Table 1 gives calculated values of density and mean nearest-neighbour distance for 8 crystals of two elements. The calculations used rSCAN and were run in GPAW.

\begin{tabular}{lrrr}
\hline
crystal & structure & density (g/cm³) & mean nearest-neighbour distance (Å) \\
\hline
LiBr & wurtzite & 2.9 & 2.5380 \\
WN & rock salt & 16.2 & 2.1626 \\
CuS & rock salt & 5.5 & 2.4320 \\
AlRh & CsCl type & 8.1 & 2.5865 \\
TaW3 & Fm-3m & 18.7 & 2.7659 \\
V3Ga & Pm-3n & 6.8 & 2.4508 \\
AgAu & CsCl type & 14.3 & 2.8410 \\
SnS & rock salt & 5.1 & 2.9038 \\
\hline
\end{tabular}

At 2.9038 Å, the mean nearest-neighbour distance of SnS is the largest in the set. At 2.1626 Å, that of WN is the smallest. The mean nearest-neighbour distance and the density do not appear to be related in any clear way in these data.